### Calculated lattice parameter b, lattice parameter c and volume per atom for crystals of space group Pbam that contain arsenic

The 7 crystals of space group Pbam that contain arsenic in the table below are compared by their lattice parameter b, lattice parameter c and volume per atom. Every entry is a calculated value, obtained with PBE as implemented in VASP 6.6.1.

| crystal | b (Å) | c (Å) | volume per atom (Å³) |
|---|---|---|---|
| Ca5Fe2As6 | 13.194 | 4.08 | 23.71 |
| Pr5V2As6 | 13.670 | 4.09 | 25.32 |
| Mn2Ga2Rh3As | 10.189 | 4.09 | 14.14 |
| In2Ni5As | 10.214 | 4.09 | 13.75 |
| Fe5Sn2As | 10.261 | 4.25 | 14.41 |
| V5Ga2As | 9.900 | 4.36 | 14.01 |
| V2Rh3Sn2As | 10.515 | 4.38 | 15.98 |

Among these crystals, Pr5V2As6 has the largest lattice parameter b, at 13.670 Å, and V5Ga2As the smallest, at 9.900 Å. Read row by row, the table suggests that the volume per atom mostly follows the lattice parameter b upward. The tendency does not hold everywhere. For In2Ni5As, the lattice parameter b is 10.214 Å, above the 10.189 Å of Mn2Ga2Rh3As, but the volume per atom of In2Ni5As, 13.75 Å³, is smaller than that of Mn2Ga2Rh3As, 14.14 Å³.

PBE usually gives volumes slightly larger than those measured, and therefore densities that are slightly too low.